Using SevenNet at the SevenNet-0 level, the Debye temperature, formation energy, Young's modulus and bulk modulus were computed for 8 crystals that contain zinc, and the table below reports them.

| crystal | structure | elastic Debye temperature (K) | formation energy (eV/atom) | Young's modulus (GPa) | bulk modulus (GPa) |
|---|---|---|---|---|---|
| K2ZnH4 | I4/mmm | 339.64 | -0.17 | 38.04 | 26.3 |
| MgZnIn4S8 | F-43m | 251.97 | -0.70 | 51.97 | 62.3 |
| ZnCdO2 | R3m | 285.40 | -1.21 | 71.16 | 106.7 |
| Zn2CuO3 | Cm | 323.37 | -1.10 | 75.18 | 128.3 |
| Zn4CdO5 | I-4m2 | 330.37 | -1.37 | 85.11 | 122.2 |
| Mg2Zn2CdO5 | Imm2 | 398.33 | -1.84 | 100.13 | 114.7 |
| Mg2Zn3CdO6 | R3 | 398.26 | -1.79 | 102.15 | 118.3 |
| Zn4SiGeO8 | I-4 | 417.19 | -1.82 | 106.08 | 121.6 |

- Of the crystals in the table, Zn4SiGeO8 has the highest Young's modulus, at 106.08 GPa, and K2ZnH4 the lowest Young's modulus, at 38.04 GPa.
- In general, a higher formation energy goes along with a lower Young's modulus in these crystals, with some exceptions.
- Not every pair fits the tendency. The formation energy of Zn2CuO3 (-1.10 eV/atom) is higher than that of ZnCdO2 (-1.21 eV/atom), but the Young's modulus of Zn2CuO3, 75.18 GPa, is higher than the 71.16 GPa found for ZnCdO2.
- The 4 crystals that contain cadmium have a mean Young's modulus of 89.64 GPa, while the remaining crystals average 67.82 GPa.